Calculated gap between filled and empty levels, maximum shift of a host atom and outward shift of the neighbours of sulfur vacancies in crystals that contain sulfur

This table gives calculated values of gap between filled and empty levels, maximum shift of a host atom and outward shift of the neighbours for 19 sulfur vacancies in crystals that contain sulfur. The calculations were done with PBEsol in VASP.

| crystal | crystal structure | defect | gap between filled and empty levels (eV) | max. shift of a host atom (Å) | mean outward shift of neighbours (Å) |
|---|---|---|---|---|---|
| Zn3Hg2Te3S2 | R3m | S vacancy (next to 4 Hg), cell of 29 atoms | 0.00 | 1.869 | -0.2 |
| MgSO4 | Cmcm | S vacancy, cell of 35 atoms | 3.85 | 1.148 | -0.4 |
| Mg3Cd3SeS5 | P3m1 | S vacancy (site 3 of 5), cell of 35 atoms | 0.78 | 1.143 | -0.1 |
| Cd2TeS | R3m | S vacancy (site 1 of 2), cell of 31 atoms | 0.25 | 1.010 | -0.2 |
| Cd5Te2SeS2 | R3m | S vacancy (site 1 of 2), cell of 29 atoms | 0.28 | 0.773 | -0.2 |
| Zn3CdS4 | P3m1 | S vacancy (site 1 of 4), cell of 31 atoms | 1.40 | 0.653 | -0.2 |
| NbSeS | – | S vacancy, sheet, cell of 35 atoms | 0.00 | 0.601 | 0.2 |
| MgSc4ZnS8 | F-43m | S vacancy (next to 1 Mg and 3 Sc), cell of 27 atoms | 0.00 | 0.595 | -0.1 |
| PdS2 | – | S vacancy, sheet, cell of 23 atoms | 0.62 | 0.566 | -0.2 |
| CdS | zinc blende | S vacancy, cell of 31 atoms | 1.79 | 0.420 | -0.4 |
| LiSbS2 | I4_1/amd | S vacancy, cell of 31 atoms | 0.32 | 0.419 | 0.0 |
| AlTlSeS | R3m | S vacancy, cell of 27 atoms | 0.00 | 0.329 | 0.3 |
| Mg2Zn3S5 | R3m | S vacancy (site 2 of 5), cell of 29 atoms | 1.82 | 0.266 | -0.3 |
| Sn2SeS3 | Imm2 | S vacancy (site 1 of 3), cell of 23 atoms | 0.00 | 0.262 | 0.1 |
| MgGeCS | Pmm2 | S vacancy, cell of 31 atoms | 0.59 | 0.209 | -0.1 |
| Hf2SN2 | Immm | S vacancy, cell of 24 atoms | 0.59 | 0.102 | 0.0 |
| Pb2SeS | R-3m | S vacancy, +1.5% biaxial strain in the (0001) plane, cell of 27 atoms | 0.31 | 0.072 | 0.0 |
| ZrSiS | P4/nmm | S vacancy, cell of 23 atoms | 0.00 | 0.050 | 0.0 |
| La2SO2 | P-3m1 | S vacancy, cell of 29 atoms | 0.19 | 0.018 | 0.0 |

- Splitting the table in two is useful here: the 5 crystals that contain magnesium average 1.41 eV in gap between filled and empty levels, and the others average 0.41 eV.
- As a rule, crystals with a larger gap between filled and empty levels have a smaller outward shift of the neighbours, though there are exceptions.
- Compare the S vacancy in Hf2SN2 with the S vacancy in Zn3Hg2Te3S2. Although the S vacancy in Hf2SN2 has the larger gap between filled and empty levels of the two (0.59 eV and 0.00 eV), its outward shift of the neighbours of 0.0 Å is larger than the -0.2 Å of the S vacancy in Zn3Hg2Te3S2.